## Degree of spin polarisation near the Fermi level, density of states near the Fermi level and maximum atomic spin moment for a set of crystals that contain cobalt

For 7 crystals that contain cobalt, the degree of spin polarisation near the Fermi level, density of states near the Fermi level and maximum atomic spin moment were calculated with revPBE, using SIESTA, and are given below. The calculations used structures previously relaxed with PBEsol.

| crystal | degree of spin polarisation (%) | DOS within 0.2 eV of the Fermi level (states/eV per atom) | max. spin moment of an atom (μB) |
|---|---|---|---|
| FeCo4 (I4/mmm) | 63.2 | 0.89 | 2.562 |
| Fe2CoPd (P4/mmm) | 58.7 | 0.65 | 2.851 |
| Fe3CoNiPt (P4mm) | 64.3 | 0.88 | 2.799 |
| In2Co3Pd3Sn2 (Pmm2) | 36.9 | 0.87 | 1.262 |
| CoPtW6 (Pm-3) | 14.5 | 1.03 | 1.069 |
| CoCu2 (I4/mmm) | 60.7 | 0.76 | 1.605 |
| InCoAu (P6_3/mmc) | 54.9 | 0.97 | 0.903 |

The degree of spin polarisation near the Fermi level ranged from 14.5 % for CoPtW6 to 64.3 % for Fe3CoNiPt. Where the degree of spin polarisation near the Fermi level was higher, the maximum atomic spin moment was usually larger too. The tendency did not hold for FeCo4 and Fe2CoPd. FeCo4 had a degree of spin polarisation near the Fermi level of 63.2 % and a maximum atomic spin moment of 2.562 μB, while Fe2CoPd had 58.7 % and 2.851 μB, so the higher degree of spin polarisation near the Fermi level came with the smaller maximum atomic spin moment. Splitting the table into the 3 crystals that contain iron and the rest gave mean degrees of spin polarisation near the Fermi level of 62.1 % and 41.8 %.